Table entries give the band gaps for 9 crystals that contain fluorine. These values come from PW91 calculations carried out in FLEUR. Before these calculations, all structures were relaxed with PBEsol. The column of mean atomic masses is derived from the formula, not from the calculations.

| crystal | mean atomic mass (u) | band gap (eV) |
|---|---|---|
| NbSF2 (P4/mmm) | 41 | 0.00 |
| Cd2NF (R-3m) | 64 | 0.00 |
| FeF2 (rutile) | 31 | 0.47 |
| CoF2 (rutile) | 32 | 0.50 |
| CsCdF3 (cubic perovskite) | 60 | 3.40 |
| PbF2 (Pnma) | 82 | 4.34 |
| Cs2TiF6 (P-3m1) | 48 | 5.06 |
| KF (rock salt) | 29 | 6.36 |
| BaCaF4 (R-3m) | 42 | 6.67 |

Knowing the band gap of a crystal in this table says little about its mean atomic mass. The band gaps obtained with PW91 usually fall below the measured ones.